## Calculated ionisation energy, electron affinity and minimum direct gap for films that contain oxygen

Table lists 11 films that contain oxygen with ionisation energy, electron affinity and minimum direct gap, calculated with LDA in Quantum ESPRESSO 7.5. Input structures: relaxed with PBEsol.

| crystal | crystal structure | film | ionisation energy (eV) | electron affinity (eV) | minimum direct gap (eV) |
|---|---|---|---|---|---|
| RbTcO4(001) | I4_1/a | 9.8 Å | 7.8 | 4.23 | 3.58 |
| ZrHfO4(100) | Pmmn | 7.1 Å | 6.2 | 2.67 | 3.54 |
| HfO2(110) | I4_1/amd | 7.0 Å | 6.2 | 2.85 | 3.37 |
| LaYO3(010) | – | 8 Å, La at the surface | 4.6 | 1.65 | 3.17 |
| HfTiO4(010) | P2_12_12 | 10.1 Å | 7.1 | 4.25 | 2.84 |
| NaYSO(11-20) | P3m1 | 4.2 Å | 5.1 | 2.53 | 2.81 |
| CsSbO2(001) | C2/c | 4.7 Å | 4.7 | 2.23 | 2.55 |
| MgGeO3(001) | C2/c | 10.2 Å | 6.6 | 4.24 | 2.47 |
| TiO2(001) | I4_1/amd | 7.2 Å | 6.6 | 5.05 | 1.88 |
| Na2O(111) | antifluorite | 9.6 Å | 3.4 | 1.75 | 1.65 |
| InGaZnO4(11-20) | R3m | 8.3 Å | 6.5 | 5.09 | 1.52 |

Range of electron affinity: from 1.65 eV for LaYO3(010) to 5.09 eV for InGaZnO4(11-20). Where the ionisation energy is higher, the electron affinity is mostly larger too. RbTcO4(001) vs InGaZnO4(11-20): the ionisation energy of RbTcO4(001) is higher (7.8 eV vs 6.5 eV), its electron affinity smaller (4.23 eV vs 5.09 eV). Contrary to the trend.